This table holds Poisson's ratio and transverse speed of sound for 9 crystals of space group C222_1. The values come from PBEsol calculations in the unnamed plane-wave code.

```
crystal     Poisson's ratio  transverse speed of sound (km/s)
Ga2CuPSeS            0.2930                              2.84
NaLiGa2Se4           0.3509                              1.47
AlPO4               -0.1826                              3.58
NaLiAl2S4            0.3442                              2.46
SiCO4                0.0749                              4.75
NaLiAl2O4            0.2836                              4.03
AlIn2Sb3             0.2838                              2.10
AlGa2Sb3             0.2565                              2.44
AlB2Sb3              0.2271                              3.17
```

Crystals with a higher Poisson's ratio mostly have a lower transverse speed of sound. One exception: Ga2CuPSeS has a higher Poisson's ratio than AlGa2Sb3 (0.2930 against 0.2565), while its transverse speed of sound is higher (2.84 km/s against 2.44 km/s).